### A table of minimum direct gaps for crystals of space group Cm that contain sulfur

I calculated the minimum direct gaps of 7 crystals of space group Cm that contain sulfur with rSCAN, using GPAW, and the values are collected below. The crystal structures had been relaxed with PBE before these calculations. Only the mean atomic mass is not a calculated quantity here, since it follows from the formula.

\begin{tabular}{lrr}
\hline
crystal & minimum direct gap (eV) & mean atomic mass (u) \\
\hline
CaSiGe2S5 & 1.368 & 41.52 \\
CdSiGe2S5 & 1.090 & 49.56 \\
SiGe2SnS5 & 1.303 & 50.26 \\
Li2CuTeS3I & 1.509 & 53.51 \\
Ge2TeS & 0.874 & 76.23 \\
CuAg2TeS3I & 1.002 & 78.75 \\
CuAu2TeS3I & 0.865 & 101.02 \\
\hline
\end{tabular}

Crystals with a larger minimum direct gap mostly have a lower mean atomic mass. This does not hold for Li2CuTeS3I and CdSiGe2S5. With 1.509 eV against 1.090 eV, Li2CuTeS3I has the larger minimum direct gap, yet its mean atomic mass is higher: 53.51 u against 49.56 u. The minimum direct gap hardly separates Ge2TeS (0.874 eV) from CuAu2TeS3I (0.865 eV), but the mean atomic mass does, at 76.23 u and 101.02 u. At the top of the range in minimum direct gap is Li2CuTeS3I with 1.509 eV, at the bottom CuAu2TeS3I with 0.865 eV.